### Computed minimum direct gap and mean nearest-neighbour distance for crystals that contain tantalum

We calculated the minimum direct gap and mean nearest-neighbour distance of 8 crystals that contain tantalum with TM, using VASP. The results are given in the table.

| crystal | structure | minimum direct gap (eV) | mean nearest-neighbour distance (Å) |
|---|---|---|---|
| KTaO3 | Cmmm | 2.8 | 2.1423 |
| Ta2O5 | C2/c | 3.5 | 1.8928 |
| TaCu3Se4 | P-43m | 0.9 | 2.3953 |
| Ba2TaAlO6 | Fm-3m | 3.6 | 2.1430 |
| Ta3NbO10 | Cm | 2.0 | 1.9358 |
| KTaO3 | R-3 | 4.7 | 2.0761 |
| KTaO3 | cubic perovskite | 2.8 | 2.1671 |
| Ba2LaTaO6 | C2/m | 3.7 | 2.1825 |

In this set, the minimum direct gap does not follow the mean nearest-neighbour distance in any clear way. TaCu3Se4 has the largest mean nearest-neighbour distance, at 2.3953 Å, and Ta2O5 the smallest, at 1.8928 Å.